### Films that contain aluminium and their mean nearest-neighbour distance and surface energy

This table lists mean nearest-neighbour distance and surface energy for 19 films that contain aluminium, all calculated with PET-OMAD-S+D3(BJ) in UPET 0.3.1.

```
crystal            crystal structure    film  mean nearest-neighbour distance (Å)  surface energy (J/m²)
AlGa2Sb3(100)                  I-4m2   6.6 Å                                 2.63                  0.806
Al2Ga4Sb3As3(010)                 Cm  12.5 Å                                 2.49                  0.820
AlSb(110)                zinc blende  19.6 Å                                 2.63                  0.857
Al3In2As5(100)                  Imm2   6.2 Å                                 2.48                  0.952
Al4SbAs3(010)                     Cm   8.3 Å                                 2.45                  0.957
GaAlAs2(11-20)                   R3m   8.0 Å                                 2.43                  0.986
Al2GaAs3(11-20)                 P3m1   8.0 Å                                 2.43                  1.005
AlGa2As2P(11-20)                P3m1   7.9 Å                                 2.38                  1.022
Al3Ga2As3P2(100)                Imm2   8.0 Å                                 2.36                  1.090
GaAlP2(11-20)                   P3m1   7.6 Å                                 2.32                  1.154
Al2AsP(11-20)                    R3m   9.9 Å                                 2.35                  1.155
Al2Ga3P5(11-20)                  R3m   5.8 Å                                 2.32                  1.266
AlBN2(11-20)                    P3m1   5.7 Å                                 1.54                  1.268
Al5InP6(010)                      Cm  17.6 Å                                 2.35                  1.286
AlP(110)                 zinc blende   9.7 Å                                 2.33                  1.310
ScAlN2(110)                   P4/mmm   6.4 Å                                 2.05                  1.800
ScAlIn2N4(010)                    Cm   8.5 Å                                 1.96                  1.926
AlB2N3(100)                     Imm2   6.8 Å                                 1.57                  2.303
GaAlN2(100)                   Pmn2_1   9.5 Å                                 1.86                  2.540
```

Of all the crystals listed, GaAlN2(100) comes out with the highest surface energy, 2.540 J/m², while AlGa2Sb3(100) has the lowest, 0.806 J/m². Surface energy and mean nearest-neighbour distance mostly pull in opposite directions in this table. One exception is Al5InP6(010) against GaAlP2(11-20): Al5InP6(010) has the higher surface energy (1.286 J/m² versus 1.154 J/m²), but its mean nearest-neighbour distance is larger, 2.35 Å versus 2.32 Å. Likewise, for ScAlN2(110) and AlBN2(11-20) the surface energy is higher for ScAlN2(110) (1.800 J/m² vs. 1.268 J/m²), while the mean nearest-neighbour distance of ScAlN2(110) is larger, 2.05 Å against 1.54 Å.